Density and volume per atom calculated for crystals of space group C2/m

We calculated the density and volume per atom of 11 crystals of space group C2/m with PET-OMat-S in UPET. The table gives the values. Unlike the other columns, the mean atomic mass did not come from the calculations. It followed directly from the formula.

```
crystal    density (g/cm³)  volume per atom (Å³)  mean atomic mass (u)
NaPS3                 1.98                 25.12                 30.03
Cd6Se5S               6.55                 23.28                 91.78
BaCu2As2              6.55                 21.01                 82.85
Ba2LaSbO6             6.32                 16.60                 63.13
Si5C                  2.54                 16.59                 25.41
MoP2                  5.94                 14.72                 52.63
Ca3V2O8               3.26                 13.70                 26.93
Co3IrSi8              6.03                 13.62                 49.47
Cu5Ir                11.38                 12.40                 84.99
Sc3GaN4               4.85                 11.16                 32.58
TiV2WO8               5.73                 11.15                 38.47
```

No clear connection between the mean atomic mass and the volume per atom was found in this set. The largest volume per atom in the table was found for NaPS3 (25.12 Å³), the smallest volume per atom for TiV2WO8 (11.15 Å³).